### Degree of spin polarisation near the Fermi level, density of states near the Fermi level and maximum atomic spin moment in a set of crystals that contain manganese

The table below lists the degree of spin polarisation near the Fermi level, density of states near the Fermi level and maximum atomic spin moment of 16 crystals that contain manganese, as calculated with PBE in FLEUR. Mean atomic masses are fixed by the chemical formula and therefore require no calculation.

| crystal | mean atomic mass (u) | degree of spin polarisation (%) | DOS within 0.2 eV of the Fermi level (states/eV per atom) | max. spin moment of an atom (μB) |
|---|---|---|---|---|
| La2TiMnO6 (P4/mmm) | 47.66 | 37.92 | 0.32 | 2.82 |
| Mn2FeCuSb2 (R3m) | 78.80 | 97.21 | 0.43 | 3.67 |
| MnZn2Cu (P4/mmm) | 62.31 | 33.20 | 0.50 | 2.85 |
| MnCu3 (P4/mmm) | 61.39 | 44.67 | 0.52 | 3.45 |
| MnFeSn4 (I422) | 97.60 | 18.41 | 0.63 | 2.57 |
| MnNi2Sn (Heusler) | 72.76 | 26.19 | 0.65 | 3.54 |
| MnPd (NiAs type) | 80.68 | 47.15 | 0.66 | 3.89 |
| Mn3GaN (Pm-3m) | 49.71 | 30.05 | 0.70 | 0.97 |
| MnFeNi3Pt3 (P4mm) | 109.01 | 35.82 | 0.72 | 3.49 |
| MnCoGe (P6_3/mmc) | 62.17 | 9.45 | 0.78 | 2.66 |
| MnFePt2 (Pmmm) | 125.24 | 39.33 | 0.83 | 3.64 |
| Mn3Fe3Sn2 (P-6m2) | 71.22 | 5.46 | 0.90 | 2.06 |
| Mn3Ni3Ge2 (R-3m) | 60.77 | 12.85 | 0.92 | 1.87 |
| MnFe2Co (Imm2) | 56.39 | 32.50 | 0.98 | 2.39 |
| MnFe2Ni3 (P4/mmm) | 57.12 | 6.24 | 1.06 | 2.68 |
| Mn3Pt (Cu3Au type) | 89.97 | 16.04 | 1.19 | 0.74 |

The degree of spin polarisation near the Fermi level is highest for Mn2FeCuSb2, with 97.21 %, and lowest for Mn3Fe3Sn2, with 5.46 %. A larger maximum atomic spin moment is usually accompanied by a higher degree of spin polarisation near the Fermi level in this table. Not every crystal fits. MnFe2Ni3 has a larger maximum atomic spin moment than Mn3GaN (2.68 μB against 0.97 μB), but a lower degree of spin polarisation near the Fermi level (6.24 % against 30.05 %). Those 3 crystals in the table that contain copper average 58.36 % in degree of spin polarisation near the Fermi level, while the others average 24.42 %. With maximum atomic spin moments of 3.67 μB and 3.64 μB, Mn2FeCuSb2 and MnFePt2 are almost alike in this respect, whereas their degrees of spin polarisation near the Fermi level, 97.21 % and 39.33 %, are clearly apart.